The table below lists the Poisson's ratio, minimum optical phonon frequency and lattice parameter c of 6 crystals of space group P4/nmm that contain antimony. All values were calculated with PBEsol in GPAW.

| crystal | Poisson's ratio | min. optical phonon at Γ (cm⁻¹) | c (Å) |
|---|---|---|---|
| CaLiSb | 0.21 | 78 | 7.29 |
| CsMgSb | 0.24 | 52 | 8.82 |
| KMgSb | 0.24 | 76 | 8.17 |
| RbMgSb | 0.24 | 63 | 8.45 |
| CsCdSb | 0.27 | 23 | 8.85 |
| LiBeSb | 0.27 | 24 | 6.51 |

The highest minimum optical phonon frequency in the table belongs to CaLiSb, with 78 cm⁻¹. The lowest minimum optical phonon frequency is that of CsCdSb, with 23 cm⁻¹. The table shows a tendency for the minimum optical phonon frequency to decrease as the Poisson's ratio increases, such that crystals with a higher Poisson's ratio mostly have a lower minimum optical phonon frequency.

The series KMgSb 76 cm⁻¹, RbMgSb 63 cm⁻¹, CsMgSb 52 cm⁻¹, in which one element is exchanged for heavier members of its group, shows a minimum optical phonon frequency that decreases at each step. A comparison of averages gives a mean minimum optical phonon frequency of 64 cm⁻¹ for the 3 crystals that contain magnesium, against 42 cm⁻¹ for all other entries.